Density of states near the Fermi level and minimum optical phonon frequency of crystals of space group Fd-3m

CP2K calculations with PBEsol gave the density of states near the Fermi level and minimum optical phonon frequency of the 6 crystals of space group Fd-3m in the table. The mean atomic mass follows directly from each formula and is not an output of the calculations.

```
crystal,DOS within 0.2 eV of the Fermi level (states/eV per atom),mean atomic mass (u),min. optical phonon at Γ (cm⁻¹)
LiPb,0.419,107.1,80
CsSbP2,0.858,79.2,-140
LiGa,0.179,38.3,199
KSbP2,0.868,55.7,-145
RbSbP2,0.866,67.3,-142
LiAl,0.176,17.0,276
```

The minimum optical phonon frequency is highest for LiAl (276 cm⁻¹) and lowest for KSbP2 (−145 cm⁻¹). The crystal ranked first in density of states near the Fermi level is last in minimum optical phonon frequency, and so on down the whole list. Going down the group in KSbP2 −145 cm⁻¹, RbSbP2 −142 cm⁻¹, CsSbP2 −140 cm⁻¹, each substitution increases the minimum optical phonon frequency. The table lists imaginary phonon frequencies as negative numbers. Any such value means the structure is unstable in this form.